Listed here are 7 films with (110) faces with their net spin moment per atom and work function. These are calculated values, obtained with r2SCAN in the unnamed plane-wave code, not measurements. Before these calculations, the structures had been relaxed with another method, PBEsol.

| crystal | crystal structure | film | net moment per atom (μB) | work function (eV) |
|---|---|---|---|---|
| EuO(110) | rock salt | 7.0 Å | 3.50 | 2.5 |
| CoCuPt2(110) | Pmmm | 8.6 Å | 0.69 | 5.1 |
| NdB6(110) | Pm-3m | 5.8 Å | 0.53 | 5.1 |
| MnFeNiPt(110) | P4mm | 5.7 Å | 2.07 | 4.6 |
| ZrTi3CrN5(110) | I4mm | 8.6 Å | 0.28 | 2.7 |
| LiMnPd2(110) | Heusler | 6.4 Å | 1.16 | 4.2 |
| CoCu2(110) | C2/m | 4.7 Å | 0.67 | 4.2 |

No clear connection between the net spin moment per atom and the work function can be seen in these data. Among these crystals the net spin moment per atom is largest for EuO(110) and smallest for ZrTi3CrN5(110), with values of 3.50 μB and 0.28 μB.